### Table of band gaps: crystals of space group C222

Using SIESTA 5.4.2 at the PBEsol level, I obtained the band gaps of 7 crystals of space group C222, as listed below. I did not relax the structures again, as this had been done beforehand with LDA. The mean atomic mass is not a result of my calculations. It follows directly from the formula.

| crystal | mean atomic mass (u) | band gap (eV) |
|---|---|---|
| HfSi2O6 | 36.74 | 5.1 |
| Si2GeO6 | 24.98 | 4.7 |
| TiSi2O6 | 22.23 | 4.3 |
| Si2SnO6 | 30.10 | 3.4 |
| SrLa3Si8 | 60.75 | 0.0 |
| Sr3LaSi8 | 52.20 | 0.0 |
| NiAuSn8 | 120.53 | 0.0 |

Of the crystals in the table, 4 contain oxygen. Their mean band gap is 4.4 eV, against 0.0 eV for the remaining ones. In most cases, the crystal with the higher mean atomic mass has the smaller band gap. I note an exception in HfSi2O6 and TiSi2O6: HfSi2O6 has the higher mean atomic mass (36.74 u, against 22.23 u for TiSi2O6), while its band gap of 5.1 eV is larger than the 4.3 eV of TiSi2O6.